Density, formation energy and lattice parameter a in crystals with the fluorite structure that contain silicon

Here we compare density, formation energy and lattice parameter a for 8 crystals with the fluorite structure that contain silicon. The values come from calculations with PET-OMat-S, run in UPET 0.3.1. The mean atomic mass is not a calculated result. It follows from the formula.

| crystal | density (g/cm³) | formation energy (eV/atom) | mean atomic mass (u) | a (Å) |
|---|---|---|---|---|
| FeSi2 | 4.72 | -0.255 | 37 | 5.4014 |
| NiSi2 | 4.77 | -0.350 | 38 | 5.4294 |
| ZrSi2 | 3.96 | 0.214 | 49 | 6.2775 |
| IrSi2 | 8.79 | -0.507 | 83 | 5.7255 |
| WSi2 | 7.76 | 0.525 | 80 | 5.9005 |
| CrSi2 | 4.02 | 0.167 | 36 | 5.6309 |
| PdSi2 | 5.53 | -0.211 | 54 | 5.8016 |
| PtSi2 | 8.40 | -0.423 | 84 | 5.8346 |

IrSi2 has the highest density in the table, at 8.79 g/cm³. ZrSi2 has the lowest density, at 3.96 g/cm³. Look at density and mean atomic mass side by side. A higher density usually comes with a higher mean atomic mass.

One exception is FeSi2 compared with ZrSi2. The density of FeSi2 is higher (4.72 g/cm³ against 3.96 g/cm³). Its mean atomic mass, 37 u, is still lower than the 49 u of ZrSi2. The volume per atom of ZrSi2 is 20.61 Å³. For FeSi2 it is 13.13 Å³. This difference is the reason ZrSi2 is less dense, even with its heavier atoms. Density is mean atomic mass divided by volume per atom.